**Computed band gap, ionisation energy and electron affinity of selected films with (11-20) faces**

For 19 films with (11-20) faces, the band gap, ionisation energy and electron affinity were calculated with revPBE+D3(BJ), using CP2K 2026.2, and are summarised in the table. Relaxation of the structures had been carried out beforehand with PBE.

```
crystal             crystal structure                     film  band gap (eV)  ionisation energy (eV)  electron affinity (eV)
CsRbI2(11-20)                       –  11 Å, Rb at the surface           3.58                    5.11                   1.532
Cs2RbKI4(11-20)                     –   11 Å, K at the surface           3.59                    5.18                   1.594
Cs2RbTlI4(11-20)                    –  11 Å, Tl at the surface           3.57                    5.24                   1.669
Cs2RbNaI4(11-20)                    –  11 Å, Na at the surface           3.55                    5.30                   1.748
AlB3N4(11-20)                    P3m1                    4.1 Å           1.76                    5.14                   3.378
CdTe(11-20)                  wurtzite                   11.7 Å           1.54                    4.94                   3.395
LaGaO3(11-20)                    R-3c                   11.2 Å           2.60                    6.04                   3.434
Ga2SbAs(11-20)                   P3m1                    4.2 Å           1.61                    5.10                   3.498
GaInAsN(11-20)                   P3m1                    3.7 Å           1.37                    5.04                   3.671
Al2GaIn2P5(11-20)                 R3m                    4.0 Å           2.16                    5.88                   3.715
ZnCdSe2(11-20)                    R3m                    8.4 Å           1.71                    5.62                   3.916
InAlN2(11-20)                    P3m1                    8.3 Å           1.01                    5.19                   4.180
Si2GeC(11-20)                     R3m                    3.6 Å           0.87                    5.11                   4.236
GaIn4Sb3As2(11-20)                R3m                    6.8 Å           0.46                    4.70                   4.247
GaInCu2O4(11-20)                P-3m1                    8.0 Å           0.18                    4.51                   4.324
Al2AsP(11-20)                     R3m                    9.9 Å           0.95                    5.38                   4.428
InN(11-20)                   wurtzite                    5.3 Å           0.42                    5.07                   4.657
AlGaO3(11-20)                     R-3                    7.4 Å           2.25                    6.92                   4.679
AlH3(11-20)                      R-3c                    9.0 Å           2.00                    6.69                   4.689
```

Of the crystals listed, Cs2RbKI4(11-20) has the largest band gap, at 3.59 eV, and GaInCu2O4(11-20) the smallest, at 0.18 eV. Crystals with a larger band gap tend to have a smaller electron affinity, though not without exceptions. One departure from this is found for AlGaO3(11-20) compared with GaInAsN(11-20). The band gap is larger for AlGaO3(11-20) (2.25 eV against 1.37 eV), but the electron affinity is larger (4.679 eV against 3.671 eV). For AlH3(11-20), a larger band gap is obtained than for InAlN2(11-20) (2.00 eV against 1.01 eV). Even so, the electron affinity of AlH3(11-20) (4.689 eV) is larger than that of InAlN2(11-20) (4.180 eV), so this pair runs counter to the tendency as well. The 4 crystals that contain rubidium have a mean band gap of 3.57 eV, the others one of 1.39 eV.